Calculated band gap, entropy at 298 K, heat capacity at 300 K and shear modulus are tabulated for 13 crystals that contain selenium. Calculations were done with PBEsol in VASP.

| crystal | structure | band gap (eV) | entropy at 298 K (J/(K·mol of atoms)) | isobaric heat capacity at 300 K (J/(K·mol of atoms)) | shear modulus (GPa) |
|---|---|---|---|---|---|
| CsAu3Se2 | P-3m1 | 1.5 | 53 | 25 | 6 |
| KInSe2 | I4/mcm | 1.7 | 43 | 25 | 14 |
| PdAsSe | P2_13 | 0.0 | 34 | 24 | 41 |
| La4P3Se | Pm-3m | 0.0 | 35 | 24 | 46 |
| ZnCd3Se4 | Cm | 0.6 | 42 | 24 | 17 |
| KLiSe | P4/nmm | 2.6 | 34 | 24 | 16 |
| CdHgSeS | P3m1 | 0.0 | 44 | 24 | 15 |
| Hg4SeS3 | P-43m | 0.0 | 45 | 24 | 15 |
| HgAl2Se4 | I-4 | 1.5 | 36 | 23 | 20 |
| HfSiSe | P4/nmm | 0.0 | 29 | 23 | 85 |
| La4SeSO4 | C2/m | 2.6 | 28 | 23 | 52 |
| LuBSe3 | R-3c | 1.6 | 37 | 22 | 24 |
| MgBeSe2 | P3m1 | 2.6 | 28 | 22 | 23 |

The shear modulus ranges from 6 GPa for CsAu3Se2 to 85 GPa for HfSiSe. A higher shear modulus mostly goes with a lower entropy at 298 K here. Compare LuBSe3 (shear modulus 24 GPa, entropy at 298 K 37 J/(K·mol of atoms)) with KLiSe (shear modulus 16 GPa, entropy at 298 K 34 J/(K·mol of atoms)). LuBSe3 has the higher shear modulus, yet the higher entropy at 298 K.